# Table of net spin moment per atom, density of states near the Fermi level, Fermi velocity and degree of spin polarisation near the Fermi level for crystals that contain silver

The table lists net spin moment per atom, density of states near the Fermi level, Fermi velocity and degree of spin polarisation near the Fermi level for 8 crystals that contain silver, all calculated with r2SCAN in VASP. Relaxation of the structures was done separately, with PBEsol, ahead of these runs.

```
crystal   structure  net moment per atom (μB)  DOS within 0.2 eV of the Fermi level (states/eV per atom)  mean Fermi velocity (×10⁵ m/s)  degree of spin polarisation (%)
CoAg           R-3m                     0.920                                                      0.524                             5.4                               53
FeAgO2         R-3m                     0.635                                                      0.766                             2.0                               18
CoAg3          Pmmm                     0.498                                                      0.494                             5.2                               46
Sr2CoAg      P4/mmm                     0.186                                                      0.635                             3.5                               40
CoAg        WC type                     0.894                                                      0.476                             5.7                               47
TaCoAgRu       Pmmm                     0.232                                                      0.354                             4.2                               58
CoAg           P3m1                     0.927                                                      0.532                             5.2                               50
Co3Ag         P-6m2                     1.333                                                      0.783                             3.3                               68
```

Looking down the density of states near the Fermi level column, the values run from 0.354 states/eV per atom for TaCoAgRu to 0.783 states/eV per atom for Co3Ag. On the whole, Fermi velocity and density of states near the Fermi level move in opposite directions. Where the Fermi velocity is higher, the density of states near the Fermi level is mostly lower. An exception is CoAg (R-3m) against TaCoAgRu. Its Fermi velocity is higher (5.4 ×10⁵ m/s against 4.2 ×10⁵ m/s), yet its density of states near the Fermi level is higher (0.524 states/eV per atom against 0.354 states/eV per atom).